Here we turn to 16 crystals of four elements. Their longitudinal speed of sound and transverse speed of sound, as listed in the table, come from calculations with PET-OMat-S performed in UPET 0.3.1.

```json
[
  {"crystal": "Al2GaB3N6 (P31m)", "longitudinal speed of sound (km/s)": 10.23, "transverse speed of sound (km/s)": 5.76},
  {"crystal": "Nb2VCN2 (Amm2)", "longitudinal speed of sound (km/s)": 8.87, "transverse speed of sound (km/s)": 5.27},
  {"crystal": "ZrNbCN (P3m1)", "longitudinal speed of sound (km/s)": 7.49, "transverse speed of sound (km/s)": 4.15},
  {"crystal": "Ta3Nb3C2N4 (Pmm2)", "longitudinal speed of sound (km/s)": 7.15, "transverse speed of sound (km/s)": 4.18},
  {"crystal": "HfTiVN3 (P-3m1)", "longitudinal speed of sound (km/s)": 6.99, "transverse speed of sound (km/s)": 3.94},
  {"crystal": "CoNi2IrSi4 (Pm)", "longitudinal speed of sound (km/s)": 5.87, "transverse speed of sound (km/s)": 3.00},
  {"crystal": "NaLiNb2O6 (R3)", "longitudinal speed of sound (km/s)": 5.39, "transverse speed of sound (km/s)": 2.87},
  {"crystal": "MgCdCuO3 (Cmcm)", "longitudinal speed of sound (km/s)": 5.33, "transverse speed of sound (km/s)": 2.54},
  {"crystal": "TiAlCoPt (Pmmm)", "longitudinal speed of sound (km/s)": 5.18, "transverse speed of sound (km/s)": 2.62},
  {"crystal": "GaBSbAs (R3m)", "longitudinal speed of sound (km/s)": 5.02, "transverse speed of sound (km/s)": 2.96},
  {"crystal": "InCd2CuS4 (I-42m)", "longitudinal speed of sound (km/s)": 4.33, "transverse speed of sound (km/s)": 2.14},
  {"crystal": "LiTiFePt (F-43m)", "longitudinal speed of sound (km/s)": 4.02, "transverse speed of sound (km/s)": 2.07},
  {"crystal": "Rb2Li2SeS (Pmm2)", "longitudinal speed of sound (km/s)": 3.61, "transverse speed of sound (km/s)": 2.14},
  {"crystal": "Cd5HgSe4S2 (P3m1)", "longitudinal speed of sound (km/s)": 3.49, "transverse speed of sound (km/s)": 1.68},
  {"crystal": "ZnInAgTe3 (Cm)", "longitudinal speed of sound (km/s)": 3.18, "transverse speed of sound (km/s)": 1.61},
  {"crystal": "ZnHg4Te3S2 (R3m)", "longitudinal speed of sound (km/s)": 2.92, "transverse speed of sound (km/s)": 1.48}
]
```

- The transverse speed of sound ranges from 1.48 km/s for ZnHg4Te3S2 to 5.76 km/s for Al2GaB3N6.
- A higher transverse speed of sound generally goes along with a higher longitudinal speed of sound in this table.
- The tendency is not without exceptions. Thus GaBSbAs has a higher transverse speed of sound than MgCdCuO3 (2.96 km/s against 2.54 km/s), yet its longitudinal speed of sound is lower: 5.02 km/s compared with 5.33 km/s.
- Of the crystals listed, 5 contain nitrogen. Their mean transverse speed of sound is 4.66 km/s, against 2.28 km/s for the remainder.